### A table of net spin moment per atom and lattice parameter b for crystals of space group Fddd that contain silicon

For this exercise we took 8 crystals of space group Fddd that contain silicon and calculated their net spin moment per atom and lattice parameter b with PBE+U, using VASP. The results are in the table.

| crystal | net moment per atom (μB) | b (Å) |
|---|---|---|
| Eu2CdSi3 | 2.4 | 14.755 |
| Eu2MgSi2B | 2.4 | 14.002 |
| Eu2AgSi3 | 2.4 | 14.656 |
| Eu4MgSi2N6 | 2.2 | 10.502 |
| EuOs2Si2 | 1.4 | 10.188 |
| BaGdAuSi3 | 1.3 | 14.513 |
| Gd2TlSi3 | 0.0 | 15.979 |
| BaEuCuSi3 | 0.0 | 14.356 |

Sorting the crystals by net spin moment per atom did not put the lattice parameter b in any clear order. Looking down the lattice parameter b column, we found the largest value for Gd2TlSi3 (15.979 Å) and the smallest for EuOs2Si2 (10.188 Å).